For 8 films with (11-20) faces I calculated the electron affinity, surface energy and band gap with r2SCAN, using VASP 6.6.1. The results are in the table.

```
crystal          crystal structure    film  electron affinity (eV)  surface energy (J/m²)  band gap (eV)
Rb2PdC2(11-20)               P-3m1   5.3 Å                     0.4                   0.26          0.999
KClO3(11-20)                   R3m  14.3 Å                     0.9                   0.18          5.780
KInS2(11-20)                  R-3m   7.8 Å                     2.5                   0.26          2.963
InSb(11-20)               wurtzite   9.2 Å                     3.7                   0.38          1.292
PbTe(11-20)              NiAs type  13.5 Å                     3.8                   0.30          0.806
ZnMoN2(11-20)             P6_3/mmc   5.8 Å                     3.8                   2.65          0.232
InAs(11-20)               wurtzite  10.7 Å                     4.1                   0.51          1.139
AlGa2Sb3(11-20)               P3m1   6.6 Å                     4.7                   0.62          0.248
```

ZnMoN2(11-20) has the highest surface energy in the table, 2.65 J/m², and KClO3(11-20) has the lowest surface energy, 0.18 J/m². Sorting by electron affinity roughly sorts by surface energy too, since larger electron affinities tend to come with higher surface energies. One pair that does not fit is InAs(11-20) (electron affinity 4.1 eV, surface energy 0.51 J/m²) and ZnMoN2(11-20) (electron affinity 3.8 eV, surface energy 2.65 J/m²). The electron affinity of InAs(11-20) is larger, and still its surface energy is lower.